Below you'll find 10 films that contain vanadium with their surface energy and mean nearest-neighbour distance. These are calculated values. The method was PET-MAD-S 1.6, run in UPET 0.3.1.

```json
[
  {"crystal": "ZrVSi(100)", "crystal structure": "P4/nmm", "film": "5.5 Å", "surface energy (J/m²)": 2.5, "mean nearest-neighbour distance (Å)": 2.563},
  {"crystal": "V2Ga5(100)", "crystal structure": "P4/mbm", "film": "4.4 Å", "surface energy (J/m²)": 1.8, "mean nearest-neighbour distance (Å)": 2.517},
  {"crystal": "VIr3(100)", "crystal structure": "I4/mmm", "film": "3.8 Å", "surface energy (J/m²)": 3.0, "mean nearest-neighbour distance (Å)": 2.491},
  {"crystal": "TiVWN3(010)", "crystal structure": "Amm2", "film": "7.1 Å", "surface energy (J/m²)": 3.1, "mean nearest-neighbour distance (Å)": 2.041},
  {"crystal": "VWN2(10-10)", "crystal structure": "P-3m1", "film": "7.3 Å", "surface energy (J/m²)": 2.4, "mean nearest-neighbour distance (Å)": 2.037},
  {"crystal": "TaVN2(11-20)", "crystal structure": "P-6m2", "film": "5.7 Å", "surface energy (J/m²)": 3.3, "mean nearest-neighbour distance (Å)": 2.000},
  {"crystal": "NbVN2(11-20)", "crystal structure": "P3m1", "film": "6.2 Å", "surface energy (J/m²)": 1.7, "mean nearest-neighbour distance (Å)": 1.881},
  {"crystal": "VRuO4(010)", "crystal structure": "Cmmm", "film": "13.3 Å", "surface energy (J/m²)": 0.7, "mean nearest-neighbour distance (Å)": 1.849},
  {"crystal": "LaYV2O8(100)", "crystal structure": "I-4m2", "film": "10.9 Å", "surface energy (J/m²)": 0.6, "mean nearest-neighbour distance (Å)": 1.812},
  {"crystal": "YVO4(100)", "crystal structure": "I4_1/amd", "film": "10.7 Å", "surface energy (J/m²)": 0.6, "mean nearest-neighbour distance (Å)": 1.797}
]
```

The mean nearest-neighbour distance of ZrVSi(100) is the largest here, 2.563 Å. The mean nearest-neighbour distance of YVO4(100) is the smallest, 1.797 Å. Crystals with a higher surface energy mostly have a larger mean nearest-neighbour distance as well. It is a tendency, not a strict rule. TaVN2(11-20) and V2Ga5(100) go against this. TaVN2(11-20) has the higher surface energy, 3.3 J/m² against 1.8 J/m². Yet its mean nearest-neighbour distance is smaller, 2.000 Å against 2.517 Å.